**Calculated volume per atom, density and Debye temperature of crystals that contain nitrogen**

Each row of the table belongs to one of 8 crystals that contain nitrogen and gives volume per atom, density and Debye temperature, calculated with PET-MAD-S 1.6 in UPET.

```
crystal     structure  volume per atom (Å³)  density (g/cm³)  elastic Debye temperature (K)
ZrHfN2            R3m                 15.02              8.2                          374.7
Al4In2PN5        P3m1                 13.42              4.5                          511.9
Al2Ga2P3N          Cm                 17.52              3.6                          530.7
HfNbCN         P4/mmm                 11.48             10.8                          544.5
Sc3AlGa2N6       P3m1                 12.70              4.2                          560.9
Nb2MoN3          Cmcm                 10.50              8.5                          656.3
NbMo2N3        P6_322                 10.29              8.8                          658.3
Ti2VCN2        I4/mmm                  9.42              5.5                          821.1
```

Ti2VCN2 shows the highest Debye temperature here (821.1 K), ZrHfN2 the lowest (374.7 K). A tendency is clear: where the Debye temperature is higher, the volume per atom is mostly smaller. Compare Al2Ga2P3N with ZrHfN2: Al2Ga2P3N has the higher Debye temperature, 530.7 K against 374.7 K, and still its volume per atom (17.52 Å³) is larger than that of ZrHfN2 (15.02 Å³).

As with any calculation of this kind, there is no indication of whether all these crystals can be made. Some exist only on paper.